**Effective hole mass and density of crystals that contain tellurium**

Below are 11 crystals that contain tellurium, each with its effective hole mass and density as calculated with r2SCAN in VASP.

| crystal | hole mass (mₑ) | density (g/cm³) |
|---|---|---|
| Sc2GeTe3Se (Imm2) | 0.423 | 5.28 |
| AlGaCu2Te2Se2 (C2) | 0.263 | 5.40 |
| Zn5Te4Se (Cm) | 0.252 | 5.57 |
| Mg2GaCuTe4 (I-42m) | 0.410 | 4.72 |
| Y2MgTe4 (P-6m2) | 0.743 | 4.18 |
| Zn6Te2Se3S (P3m1) | 0.311 | 5.27 |
| KNa3Te2O6 (P-3) | 1.697 | 3.90 |
| ZnCd6Hg3Te8Se2 (C2) | 0.129 | 6.29 |
| Cd3HgTe4 (R3m) | 0.127 | 6.15 |
| RbYTeO (Pmm2) | 0.415 | 3.92 |
| Zn4Te2SeS (P-42m) | 0.267 | 5.28 |

Crystals with a higher density mostly have a smaller effective hole mass. Mg2GaCuTe4 and Sc2GeTe3Se are one counterexample. The density of Sc2GeTe3Se (5.28 g/cm³) is higher than that of Mg2GaCuTe4 (4.72 g/cm³), but the effective hole mass of Sc2GeTe3Se (0.423 mₑ) is larger than that of Mg2GaCuTe4 (0.410 mₑ).